This table holds elastic constant C11, bulk modulus, minimum direct gap and shear modulus of 15 crystals of three elements. Each value is an LDA result from CP2K.

| crystal | C11 (GPa) | bulk modulus (GPa) | minimum direct gap (eV) | shear modulus (GPa) |
|---|---|---|---|---|
| GaInSe2 (P-3m1) | 83.2 | 30 | 0.341 | 16.13 |
| AlGa2N3 (I-4m2) | 390.5 | 200 | 2.582 | 115.08 |
| TiCoBi (half-Heusler) | 263.0 | 148 | 1.696 | 59.31 |
| YGaN2 (P3m1) | 200.4 | 138 | 1.206 | 39.13 |
| GaAlN2 (R-3m) | 567.8 | 257 | 2.705 | 189.60 |
| Ca4Sb2O (I4/mmm) | 120.5 | 57 | 0.997 | 38.83 |
| InAlN2 (R-3m) | 422.4 | 223 | 2.182 | 139.66 |
| Cd3HgS4 (P-43m) | 77.6 | 65 | 0.458 | 17.75 |
| BAsO4 (I-4) | 117.4 | 57 | 5.398 | 42.34 |
| Zn4Te3Se (P-43m) | 82.6 | 59 | 1.072 | 27.39 |
| PTeI (P3m1) | 87.6 | 32 | 0.877 | 20.17 |
| MgGeN2 (R3m) | 275.5 | 144 | 0.395 | 77.40 |
| Y2Ge2Te5 (P-3m1) | 81.8 | 37 | 0.879 | 22.61 |
| Al2InSb3 (I-4m2) | 97.0 | 53 | 0.926 | 28.63 |
| ZnCd2Se3 (P3m1) | 88.5 | 60 | 0.460 | 19.57 |

The table shows a tendency: a higher shear modulus goes mostly with a larger minimum direct gap. MgGeN2 and Zn4Te3Se go against this. MgGeN2 has the higher shear modulus (77.40 GPa against 27.39 GPa), yet its minimum direct gap is smaller: 0.395 eV against 1.072 eV. The minimum direct gap ranges from 0.341 eV for GaInSe2 to 5.398 eV for BAsO4.